Effective hole mass and mean nearest-neighbour distance of crystals of space group F-43m

Below you'll find the effective hole mass and mean nearest-neighbour distance of 12 crystals of space group F-43m. Everything was calculated in GPAW at the PBEsol level.

```
crystal	hole mass (mₑ)	mean nearest-neighbour distance (Å)
MgFePbH6	2.571	1.7834
Si7SnC8	0.655	1.9045
MgSc4ZnO8	1.071	2.0427
HfTiSnPbO6	0.401	2.1389
BaZrTiSnO6	0.813	2.1554
BaSrHfSnO6	1.147	2.2235
LiLu4AlS8	0.542	2.4291
MgSc4ZnS8	0.478	2.4294
LiLu4GaS8	0.460	2.4437
LiLu4InS8	0.479	2.5121
CsRbAgSbCl6	0.355	2.8505
CsRbAgBiCl6	0.382	2.8647
```

MgFePbH6 has the largest effective hole mass here, 2.571 mₑ. At the other end is CsRbAgSbCl6, with 0.355 mₑ. Crystals with a larger effective hole mass mostly have a smaller mean nearest-neighbour distance. BaSrHfSnO6 and Si7SnC8 don't follow the trend. The effective hole mass of BaSrHfSnO6 is 1.147 mₑ, that of Si7SnC8 0.655 mₑ, yet BaSrHfSnO6 has the larger mean nearest-neighbour distance: 2.2235 Å against 1.9045 Å. Of the crystals listed, 3 contain magnesium. Their effective hole mass averages 1.373 mₑ, against 0.582 mₑ for the remaining ones. Here effective hole mass neither rises nor falls all the way as one element moves down its group: LiLu4AlS8 0.542 mₑ, LiLu4GaS8 0.460 mₑ, LiLu4InS8 0.479 mₑ.